## Computed Poisson's ratio, longitudinal speed of sound and formation energy of crystals that contain chromium

The values of Poisson's ratio, longitudinal speed of sound and formation energy in the table come from MACE-MPA-0 calculations in MACE 0.3.16 on 10 crystals that contain chromium.

```
crystal     structure  Poisson's ratio  longitudinal speed of sound (km/s)  formation energy (eV/atom)
TiCr3Mo4N8       P3m1           0.2977                                8.68                     -0.5584
TiCrAlC          P3m1           0.2343                                8.23                     -0.4661
Cr2AlB       P6_3/mmc           0.2528                                8.13                     -0.1237
Ti2Cr2CN3        Cmm2           0.2685                                8.05                     -0.9769
Nb2MnCrP2      Pmn2_1           0.3104                                6.96                     -0.8065
KCrS2            R-3m           0.2599                                5.97                     -0.9418
NaCrS2           R-3m           0.2712                                5.95                     -0.9420
TaCrN          P4/nmm           0.3014                                5.93                     -0.8087
Hf5CrN6        P4/mmm           0.3174                                5.77                     -1.5847
MnCrTe2           R3m           0.3783                                3.27                     -0.0350
```

Crystals with a higher Poisson's ratio mostly have a lower longitudinal speed of sound. TiCr3Mo4N8 and KCrS2 run against this tendency: TiCr3Mo4N8 has the higher Poisson's ratio of the two (0.2977 against 0.2599), yet its longitudinal speed of sound, 8.68 km/s, is higher than that of KCrS2, 5.97 km/s. A similar exception appears for Nb2MnCrP2 and NaCrS2: the Poisson's ratio of Nb2MnCrP2 is higher than that of NaCrS2 (0.3104 against 0.2712), but the longitudinal speed of sound of Nb2MnCrP2 is higher (6.96 km/s against 5.95 km/s). Despite a similar Poisson's ratio, 0.2977 for TiCr3Mo4N8 and 0.3014 for TaCrN, the two differ clearly in the longitudinal speed of sound: 8.68 km/s against 5.93 km/s. The Poisson's ratio reaches its maximum for MnCrTe2 (0.3783) and its minimum for TiCrAlC (0.2343).